For 12 crystals that contain fluorine, the band gaps were calculated with WC, using Quantum ESPRESSO 7.5, and are collected in the table that follows. Before these calculations, the structures were relaxed with a different method, r2SCAN. The mean atomic mass in the table is not a result of the calculations. It follows directly from the chemical formula.

| crystal | structure | band gap (eV) | mean atomic mass (u) |
|---|---|---|---|
| LaTeF | P6_3mc | 1.503 | 95.2 |
| CsAgF3 | I4/mcm | 0.000 | 59.6 |
| CsRbAg2F6 | I422 | 0.000 | 54.8 |
| CsRbAg2F6 | P4/mmm | 0.000 | 54.8 |
| HfTiF6 | Fm-3m | 0.000 | 42.5 |
| AgHF2 | R-3m | 1.525 | 36.7 |
| MgZnFe2F10 | C2 | 1.106 | 28.0 |
| Na3SeO4F | I4/mcm | 3.629 | 25.7 |
| Li3AgF4 | Pm-3m | 0.756 | 25.6 |
| LiAsF6 | R-3 | 5.641 | 24.5 |
| KBe2BO3F2 | R32 | 6.369 | 17.1 |
| LiF | rock salt | 9.216 | 13.0 |

Averaged over the 3 crystals that contain lithium, the band gap is 5.204 eV. For the remaining crystals the mean is 1.570 eV. On the whole, crystals with a higher mean atomic mass have a smaller band gap. The tendency does not hold in every case. Compare LaTeF and HfTiF6: the former has the higher mean atomic mass (95.2 u against 42.5 u), but its band gap is larger (1.503 eV against 0.000 eV).